**Calculated work function, density of states near the Fermi level and net spin moment per atom for films that contain germanium**

This entry collects work function, density of states near the Fermi level and net spin moment per atom for 9 films that contain germanium. None of the values is measured: I calculated all of them in VASP with r2SCAN. The structures used here had been relaxed beforehand with PBE, not with the method of the calculations themselves.

```
crystal            crystal structure                     film  work function (eV)  DOS within 0.2 eV of the Fermi level (states/eV per atom)  net moment per atom (μB)
MnGe(001)                      P2_13                    9.5 Å                 4.4                                                       0.53                       1.4
FeGe(001)                      P2_13                    4.7 Å                 4.6                                                       0.67                       1.3
Fe2SiGe(100)                    P2_1                    4.6 Å                 4.6                                                       0.60                       1.1
MnGaGe(100)                   P4/nmm                    7.9 Å                 4.6                                                       0.47                       1.1
MnAlGe(100)                        –  10 Å, Mn at the surface                 4.6                                                       0.39                       0.9
Mn3Cr2Al5Ge5(100)                  –  10 Å, Cr at the surface                 4.6                                                       0.52                       0.9
Mn3Al5Fe2Ge5(100)                  –  10 Å, Fe at the surface                 4.5                                                       0.41                       0.8
Na2Mn3Al5Ge5(100)                  –  10 Å, Na at the surface                 2.1                                                       0.41                       0.6
MoGeO4(010)                     Cmmm                   10.1 Å                 5.3                                                       0.25                       0.3
```

I find the largest net spin moment per atom for MnGe(001) and the smallest for MoGeO4(010), at 1.4 μB and 0.3 μB respectively. A larger net spin moment per atom mostly goes with a higher density of states near the Fermi level in this table. The tendency does not hold for MnAlGe(100) and Mn3Al5Fe2Ge5(100): with 0.9 μB the net spin moment per atom of MnAlGe(100) is larger than the 0.8 μB of Mn3Al5Fe2Ge5(100), while the density of states near the Fermi level of MnAlGe(100), 0.39 states/eV per atom, is lower than that of Mn3Al5Fe2Ge5(100), 0.41 states/eV per atom.